### A table of point defects in crystals that contain arsenic and their maximum gap near the Fermi level and defect formation energy

ABINIT was used to compute the maximum gap near the Fermi level and defect formation energy of 17 point defects in crystals that contain arsenic with PBEsol. The table collects the results.

```
crystal      crystal structure                                                                       defect  max. gap near the Fermi level (eV)  defect formation energy (eV)
Al4Ga2As3P3                 Pm                                   Al vacancy (site 2 of 4), cell of 23 atoms                                 1.0                           3.9
Ga3InAsP3                   Cm                                   Ga vacancy (site 3 of 3), cell of 31 atoms                                 1.0                           4.0
Al6GaAs6P                   Cm                             P-on-As antisite (site 6 of 6), cell of 28 atoms                                 1.3                          −0.2
Ga3InAs2P2                  Pm                           Ga-on-In antisite (next to 4 As), cell of 32 atoms                                 0.5                          −0.4
AlGaIn2AsP3               Amm2                                          Al-on-In antisite, cell of 32 atoms                                 0.8                          −0.7
Al3In2As3P2                R3m                             P-on-As antisite (site 2 of 3), cell of 30 atoms                                 0.9                          −0.1
Ga3B4As7                   R3m                             Ga-on-B antisite (site 3 of 4), cell of 42 atoms                                 0.3                          −0.9
Ga2AsP                     R3m                                                 As vacancy, cell of 27 atoms                                 1.0                           3.1
Al2Ga3AsP4                  Cm                                             H interstitial, cell of 31 atoms                                 0.9                           1.7
AlGa3AsP3                  R3m                                           P-on-As antisite, cell of 32 atoms                                 1.3                          −0.3
Al3Ga2As2P3                 Cm                   As-on-Ga antisite (next to 2 As and 2 P), cell of 30 atoms                                 0.6                           2.2
Al2GaAs2P                 P3m1                                            Li interstitial, cell of 25 atoms                                 1.1                           0.2
Al4SbAs2P                   Pm                         Al vacancy (next to 3 As and 1 Sb), cell of 31 atoms                                 0.4                           2.8
AlBAsN                      Cm  H interstitial, −1.5% biaxial strain in the (10-10) plane, cell of 37 atoms                                 0.4                           0.7
Ga5As4P                    R3m                                   Ga vacancy (site 4 of 5), cell of 29 atoms                                 0.3                           3.1
GaBAsP                     R3m        P vacancy, −1.2% biaxial strain in the (0001) plane, cell of 27 atoms                                 0.6                           1.8
Ga3AsP2                   Imm2                          Ga vacancy (next to 1 As and 3 P), cell of 29 atoms                                 1.2                           4.0
```

In this set, the maximum gap near the Fermi level does not track the defect formation energy. The two seem unrelated.